**Calculated density, formation energy and volume per atom for crystals that contain indium**

Below, density, formation energy and volume per atom for 11 crystals that contain indium. All of it was calculated in the unnamed plane-wave code at the PBE level.

```
crystal        structure  density (g/cm³)  formation energy (eV/atom)  volume per atom (Å³)
In4Co3Ni3AgPd         Pm            8.324                      0.1068                  17.1
LaInPd             P-62m            8.117                     −0.8060                  24.6
GaInN2            P4/nmm            7.649                      0.2467                  11.5
YIn3N4              Cmmm            7.537                     −0.1725                  13.5
In2GeTe2S2         I-4m2            5.582                     −0.1713                  26.4
GaInP2              C2/m            5.341                      0.0029                  19.2
Ga3InAs4            Amm2            5.141                     −0.3022                  25.2
GaIn3P4            P-43m            4.474                     −0.2735                  25.0
Al3In3Sb2AsP3       Amm2            4.343                     −0.2800                  26.7
AlInAsP            P-4m2            4.135                     −0.3766                  24.9
Cs2InTlCl6         Fm-3m            3.713                     −1.5411                  35.7
```

A larger volume per atom usually comes with a lower density here, with some exceptions. The trend fails for In2GeTe2S2 and AlInAsP. In2GeTe2S2 leads in volume per atom, 26.4 Å³ to 24.9 Å³, and yet its density of 5.582 g/cm³ is higher than the 4.135 g/cm³ of AlInAsP.

In2GeTe2S2 is denser than AlInAsP despite its larger volume per atom because its atoms are heavier on average, at 88.8 u against 61.9 u. Density is mean atomic mass divided by volume per atom, so the heavier atoms explain it. The 4 crystals that contain phosphorus have a mean density of 4.573 g/cm³. For the others it is 6.580 g/cm³.